Calculated values of mean nearest-neighbour distance and density for 10 crystals of space group Pm-3m are collected in the table. All calculations used PET-MAD-S 1.6 and were run in UPET.

| crystal | mean nearest-neighbour distance (Å) | density (g/cm³) |
|---|---|---|
| K4BrCl3 | 3.188 | 2.20 |
| SnPb3Se4 | 3.075 | 7.54 |
| Cs3KF4 | 2.946 | 4.17 |
| K3BrO | 2.811 | 2.53 |
| La3AlN | 2.745 | 5.83 |
| Lu3TlC | 2.569 | 11.52 |
| Na4BrF3 | 2.560 | 2.83 |
| Na3BrO | 2.457 | 2.93 |
| SrCd3O4 | 2.411 | 7.24 |
| Mg3CdO4 | 2.194 | 4.90 |

Ranked by mean nearest-neighbour distance, the crystals show no orderly sequence in density. Splitting the table into the 4 crystals that contain bromine and the rest gives a mean density of 2.62 g/cm³ for the first group and 6.87 g/cm³ for the second. At the top of the density scale stands Lu3TlC with 11.52 g/cm³, at the bottom K4BrCl3 with 2.20 g/cm³. Lu3TlC and Na4BrF3 are almost alike in mean nearest-neighbour distance, at 2.569 Å and 2.560 Å, while their values of density, 11.52 g/cm³ and 2.83 g/cm³, are well apart.